Below are maximum atomic spin moment and change in volume per atom of 12 point defects in crystals that contain cadmium. The values come from r2SCAN calculations run in VASP.

| crystal | crystal structure | defect | max. spin moment of an atom (μB) | change in volume (%) |
|---|---|---|---|---|
| Cr2CdSe4 | spinel | 25% Ti | 3.2 | 1.7 |
| Al2CdSe4 | I-4 | Ag-doped, cell of 35 atoms | 0.2 | -0.3 |
| Na2CdSiO4 | C222_1 | In-doped, cell of 32 atoms | 0.2 | 2.9 |
| Zn2CdO3 | Cm | 25% Mn | 4.4 | 1.9 |
| MgZn4CdO6 | P3m1 | 25% Mn | 4.4 | 2.2 |
| MgCdS2O8 | Amm2 | 6.25% N | 0.6 | -1.1 |
| Zn2CdS3 | P3m1 | Sb-doped, cell of 24 atoms | 0.3 | 1.2 |
| Cr2CdS4 | spinel | Fe-doped, cell of 28 atoms | 3.4 | -1.9 |
| Ca3CdO4 | Cmmm | P-doped, cell of 32 atoms | 0.3 | 4.8 |
| Mg2CdSe2S | Cmc2_1 | 8.33% As | 0.3 | 0.3 |
| MgZn2CdO4 | Pm | 6.25% N | 0.5 | 0.3 |
| CdS | wurtzite | Cu-doped, cell of 36 atoms | 0.4 | -2.0 |

Sorting by change in volume per atom gives no recognisable pattern in maximum atomic spin moment.